**Crystals of space group Amm2, calculated volume per atom, density and formation energy**

This page collects calculated volume per atom, density and formation energy for 11 crystals of space group Amm2. The calculations used PBE in the unnamed code. The mean atomic mass is not a calculated result. It follows from the formula.

```
crystal     volume per atom (Å³)  density (g/cm³)  formation energy (eV/atom)  mean atomic mass (u)
Ag3Sn4                    23.628            8.016                       0.065                   114
ZrHfTi2Se8                22.881            6.031                      −0.890                    83
Ga3InP4                   22.228            4.182                      −0.359                    56
TiNbGe4                   16.678            7.157                      −0.299                    72
TiTaNb5Ru7                15.844           10.487                      −0.305                   100
MgCoAu                    15.795            9.819                      −0.033                    93
WMoSi2Ge2                 14.502            9.184                      −0.199                    80
Zr2HfGeO8                 11.340            6.853                      −2.835                    47
Hf3NbO8                   11.262            9.294                      −3.112                    63
Zr3TiO8                   11.256            5.526                      −3.238                    37
CoNi2B3                    7.986            7.234                      −0.289                    35
```

- A larger volume per atom mostly goes with a higher mean atomic mass here.
- Ga3InP4 and MgCoAu go against this tendency. Ga3InP4 has the larger volume per atom (22.228 Å³ against 15.795 Å³), but its mean atomic mass is lower (56 u against 93 u).
- Averaged over the 3 crystals that contain oxygen, the volume per atom is 11.286 Å³. For the rest it is 17.443 Å³.
- The largest volume per atom in the table belongs to Ag3Sn4, at 23.628 Å³. The smallest belongs to CoNi2B3, at 7.986 Å³.